**Table of maximum gap near the Fermi level, distance to the site's neighbours and change in volume per atom for point defects in crystals that contain zinc**

For 17 point defects in crystals that contain zinc, the table gives the maximum gap near the Fermi level, distance to the site's neighbours and change in volume per atom as calculated with r2SCAN+rVV10 in the unnamed code.

| crystal | crystal structure | defect | max. gap near the Fermi level (eV) | mean distance to neighbours (Å) | change in volume (%) |
|---|---|---|---|---|---|
| ZnP2 | Pna2_1 | As-doped, cell of 24 atoms | 1.5 | 2.37 | 1.0 |
| Cu2ZnSnS4 | I-42m | Pb-doped, cell of 32 atoms | 0.2 | 2.75 | 3.9 |
| ZnAg2SnS4 | I-42m | V-doped, cell of 32 atoms | 0.5 | 2.23 | -2.0 |
| ZnCu2SiTe4 | I-42m | Hg-doped, cell of 32 atoms | 0.4 | 2.80 | 1.3 |
| Y2ZnNiO6 | R-3 | Cd-doped, cell of 40 atoms | 1.4 | 2.20 | 3.6 |
| ZnAg2I4 | Pmn2_1 | Fe-doped, cell of 28 atoms | 0.9 | 2.63 | 0.0 |
| TiZnO3 | R3c | Bi-doped, cell of 40 atoms | 1.4 | 2.13 | 3.3 |
| InGaZnO4 | R3m | Fe-doped, cell of 49 atoms | 1.3 | 1.95 | 0.3 |
| ZnO | wurtzite | Co-doped, cell of 48 atoms | 0.9 | 1.97 | 0.0 |
| ZnSnP2 | I-42d | Ti-doped, cell of 40 atoms | 1.0 | 2.40 | -0.7 |
| Zn2AlCuTe4 | I-42m | In-doped, cell of 40 atoms | 1.5 | 2.79 | 1.0 |
| ZnS | P6_3mc | Mn-doped, cell of 36 atoms | 2.3 | 2.38 | 0.6 |
| ZnSe | zinc blende | Cd-doped, cell of 54 atoms | 1.8 | 2.60 | 0.9 |
| MgZn3O4 | P-4m2 | F-doped, cell of 32 atoms | 1.5 | 2.14 | 1.9 |
| ZnTe | zinc blende | 6.25% Cl | 1.6 | 2.62 | -0.2 |
| ZnAl2O4 | spinel | Cd-doped, cell of 56 atoms | 3.9 | 2.17 | 2.0 |
| ZnAg2GeTe4 | I-4 | Si-doped, cell of 32 atoms | 0.5 | 2.54 | -0.5 |

The distance to the site's neighbours and the maximum gap near the Fermi level show no clear relation in this table. Nearly equal distance to the site's neighbours does not imply similar maximum gap near the Fermi level: F-doped MgZn3O4 and Cd-doped ZnAl2O4 have 2.14 Å and 2.17 Å, but 1.5 eV and 3.9 eV.